**Computed values of mean nearest-neighbour distances for crystals that contain palladium**

This table presents the mean nearest-neighbour distances of 13 crystals that contain palladium. The values were computed with PBEsol using GPAW 26.7.0. Mean atomic masses are fixed by the chemical formula and therefore require no calculation.

| crystal | mean nearest-neighbour distance (Å) | mean atomic mass (u) |
|---|---|---|
| Ag2PdSn (Pmn2_1) | 2.83 | 110.2 |
| ZrHfPdPtSi2 (Pmc2_1) | 2.56 | 104.6 |
| ZnHg2Pd (Pmm2) | 2.77 | 143.2 |
| Zr2TiPdSi4 (Pm) | 2.51 | 56.1 |
| Al2Ga2PdGe (R3m) | 2.53 | 62.1 |
| Lu2InPd2 (P4/mbm) | 2.81 | 135.5 |
| MnFePd6 (P4/mmm) | 2.70 | 93.7 |
| Pd4Se3S5 (R3) | 2.29 | 68.6 |
| PdSeS (Pca2_1) | 2.28 | 72.5 |
| Zn4AgPd3 (R-3m) | 2.63 | 86.1 |
| Cs4NiPdSb4 (C2/m) | 2.95 | 118.4 |
| Pd3Sn7 (Im-3m) | 2.81 | 115.0 |
| NiPdSi (half-Heusler) | 2.40 | 64.4 |

As a rule, those crystals whose mean atomic mass is higher also have a mean nearest-neighbour distance that is larger. Not every crystal fits. ZnHg2Pd has a higher mean atomic mass than Ag2PdSn (143.2 u against 110.2 u), but a smaller mean nearest-neighbour distance (2.77 Å against 2.83 Å). Similarly, whereas PdSeS has a higher mean atomic mass than Zr2TiPdSi4 (72.5 u and 56.1 u respectively), the mean nearest-neighbour distance of PdSeS is smaller than that of Zr2TiPdSi4, with values of 2.28 Å and 2.51 Å. The mean nearest-neighbour distance is largest for Cs4NiPdSb4, with 2.95 Å, and smallest for PdSeS, with 2.28 Å.